# Calculated lattice parameter a and density of crystals with the cubic Laves structure

Listed below are 8 crystals with the cubic Laves structure with their lattice parameter a and density. These are calculated values, obtained with PET-OMat-S in UPET 0.3.1.

```
crystal  a (Å)  density (g/cm³)
CaLi2    8.727              1.1
CaAl2    8.017              2.4
GdMg2    8.621              4.3
ZrCr2    7.129              7.2
ZrZn2    7.410              7.2
CaPd2    7.740              7.2
HfFe2    6.946             11.5
HfTa2    7.821             15.0
```

Of the crystals in the table, CaLi2 has the largest lattice parameter a, at 8.727 Å, and HfFe2 has the smallest lattice parameter a, at 6.946 Å. The density and the lattice parameter a tend to move in opposite directions: crystals with a higher density mostly show a smaller lattice parameter a. For HfTa2 and ZrCr2 the tendency is reversed. The density is 15.0 g/cm³ for HfTa2 and 7.2 g/cm³ for ZrCr2, while the lattice parameter a is 7.821 Å and 7.129 Å, so that the lattice parameter a of HfTa2 is larger despite its higher density. Taking separately the 3 crystals that contain calcium, I find a mean lattice parameter a of 8.161 Å, compared with 7.585 Å for the other crystals.